# Table of calculated bulk modulus, volume per atom, elastic constant C44 and Debye temperature for crystals of space group P-3m1

Listed below are the bulk modulus, volume per atom, elastic constant C44 and Debye temperature of 16 crystals of space group P-3m1, as calculated with PBEsol using VASP.

```
crystal    bulk modulus (GPa)  volume per atom (Å³)  C44 (GPa)  elastic Debye temperature (K)
WMoN2                   396.7                  9.89     301.86                          677.8
ZrNbC2                  246.6                 12.46      95.95                          639.2
Y3Sc2InN6               183.6                 12.95     106.67                          626.5
ZrPb2O6                 155.7                 12.07     107.67                          374.1
ScGaCu2O4               153.6                 11.79      22.89                          448.9
CoCuSn2                 115.9                 17.28      70.66                          302.2
AlIn2SbP2                75.3                 21.11      36.52                          271.7
LiCrS2                   68.6                 15.22      35.90                          483.0
Ti2O3                    60.7                 10.90      15.10                          434.6
Ca3SeS2                  58.2                 23.37      47.05                          409.1
CaMg2Bi2                 38.3                 29.45      26.16                          219.1
SrCd2Bi2                 37.5                 31.59       6.38                          133.2
SrMg2Bi2                 36.5                 31.35      25.93                          209.6
BaMg2Bi2                 35.4                 33.30      25.66                          198.2
K2GeF6                   30.1                 14.16       7.49                          265.7
Rb2GeF6                  26.9                 15.66       9.75                          230.7
```

Of the crystals listed, WMoN2 has the highest bulk modulus (396.7 GPa) and Rb2GeF6 the lowest bulk modulus (26.9 GPa). The bulk moduli and Debye temperatures in the table are broadly correlated: crystals with a higher bulk modulus mostly show a higher Debye temperature. An exception to this trend is ZrPb2O6: its bulk modulus is higher than that of LiCrS2 (155.7 GPa vs 68.6 GPa), yet its Debye temperature is lower (374.1 K vs 483.0 K). A further exception is found for SrCd2Bi2 and Rb2GeF6: SrCd2Bi2 has the higher bulk modulus of the two (37.5 GPa against 26.9 GPa), yet its Debye temperature (133.2 K) is lower than that of Rb2GeF6 (230.7 K). The bulk modulus decreases steadily in the series CaMg2Bi2 38.3 GPa, SrMg2Bi2 36.5 GPa, BaMg2Bi2 35.4 GPa, where a single element is replaced by successively heavier members of its group.

No conclusion about the synthesis of all of these crystals can be drawn from calculations of this type, and some of them have been described only on paper.